For 7 films that contain zinc, the band gap and ionisation energy were calculated with HSEsol in the unnamed code and are given in the table. The structures were not relaxed with the method used here but with PBE.

| crystal | crystal structure | film | band gap (eV) | ionisation energy (eV) |
|---|---|---|---|---|
| ZnAlInO4(11-20) | R3m | 8.2 Å | 3.103 | 7.1 |
| MgZn2O3(11-20) | P3m1 | 6.5 Å | 3.364 | 6.8 |
| Zn2Cd3S5(010) | Cm | 4.0 Å | 3.263 | 6.7 |
| ZnS(10-10) | P6_3mc | 16.7 Å | 2.849 | 6.5 |
| ZnHg2SeS2(11-20) | P3m1 | 8.3 Å | 1.726 | 6.2 |
| MgZn2CdO4(110) | Amm2 | 7.7 Å | 1.947 | 6.2 |
| HgZnTe2(11-20) | R3m | 11.3 Å | 1.468 | 5.6 |

Of all entries, MgZn2O3(11-20) has the largest band gap (3.364 eV) and HgZnTe2(11-20) the smallest band gap (1.468 eV). As a tendency, the band gap increases with the ionisation energy. ZnAlInO4(11-20) has a higher ionisation energy than MgZn2O3(11-20), 7.1 eV against 6.8 eV. Its band gap is nevertheless smaller, 3.103 eV against 3.364 eV.